Table lists 12 crystals of space group R3m with Fermi velocities, calculated with PBE in Quantum ESPRESSO. Relaxation was done separately, with PBEsol. The mean atomic mass column comes from the formula, not from the calculations.

```
crystal,mean atomic mass (u),mean Fermi velocity (×10⁵ m/s)
TiNbCN,41.70,6.47
AlSbPN,48.43,12.59
Cu2SeS,59.53,4.76
HfFeNO,66.09,2.00
AlTlPN,69.09,5.71
NbSbF,77.89,4.94
Ni2AsI,79.80,3.93
RuPbP2,92.55,4.49
ZrTaC,94.73,4.07
ZnCoTe2,94.88,3.54
ZnCdTeSe,96.09,5.32
HfWCN,97.09,6.68
```

- AlSbPN has the highest Fermi velocity in the table, 12.59 ×10⁵ m/s. HfFeNO has the lowest, 2.00 ×10⁵ m/s.
- Checked Fermi velocity against mean atomic mass: no clear connection in these data.
- The 3 crystals that contain phosphorus average 7.60 ×10⁵ m/s in Fermi velocity. The others average 4.63 ×10⁵ m/s.